Consider the following 6 crystals that contain gold. Their maximum atomic spin moment and mean nearest-neighbour distance were calculated using SIESTA 5.4.2 at the PBEsol level, and the results are given in the table.

```
crystal	structure	max. spin moment of an atom (μB)	mean nearest-neighbour distance (Å)
Zn2CoAu	P4/mmm	0.3	2.522
MnZn2Au	P4/mmm	2.8	2.629
Mn2CoAu	P4/mmm	3.6	2.565
MnAu	C2/m	3.8	2.729
MnAu2	I4/mmm	3.9	2.733
MnAu	CsCl type	4.0	2.739
```

As a general tendency, where the mean nearest-neighbour distance is larger, the maximum atomic spin moment is larger too. Compare MnZn2Au with Mn2CoAu: MnZn2Au has the larger mean nearest-neighbour distance, 2.629 Å as against 2.565 Å, and yet its maximum atomic spin moment (2.8 μB) is smaller than that of Mn2CoAu (3.6 μB). The largest mean nearest-neighbour distance in the table belongs to MnAu (CsCl type), at 2.739 Å, and the smallest to Zn2CoAu, at 2.522 Å.